I ran LDA calculations in CP2K for 10 crystals of space group Pm. The table gives their mean nearest-neighbour distance, density and density of states near the Fermi level. The mean atomic mass column comes straight from the formula, not from any calculation.

```
crystal      mean nearest-neighbour distance (Å)  density (g/cm³)  mean atomic mass (u)  DOS within 0.2 eV of the Fermi level (states/eV per atom)
In3Ni4Si3                                 2.3875            7.594                 66.35                                                        0.4
In3CuAg2Sn2                               2.7492            8.500                107.65                                                        0.4
NiCu4AgBi2                                2.5092           11.037                104.84                                                        0.4
Fe3NiP4                                   2.1785            6.650                 43.77                                                        0.4
In2NiCu4Ag                                2.5690            9.789                 81.30                                                        0.4
Al2NiCu4Ag                                2.5133            8.085                 59.34                                                        0.3
Cd3Ni4Si3                                 2.3770            7.706                 65.63                                                        0.3
CuAg2Sn                                   2.7729           10.038                 99.50                                                        0.3
Si4Sn3C                                   2.2108            4.755                 60.06                                                        0.2
GaIn3AsN3                                 2.1320            6.598                 66.39                                                        0.1
```

Crystals with a higher density mostly have a larger mean nearest-neighbour distance as well. It is a tendency, not a strict rule. NiCu4AgBi2 and In3CuAg2Sn2 go against this. NiCu4AgBi2 has the higher density, 11.037 g/cm³ against 8.500 g/cm³. Yet its mean nearest-neighbour distance is smaller, 2.5092 Å against 2.7492 Å.

Keep in mind that LDA usually underestimates volumes slightly. That makes the densities slightly too high.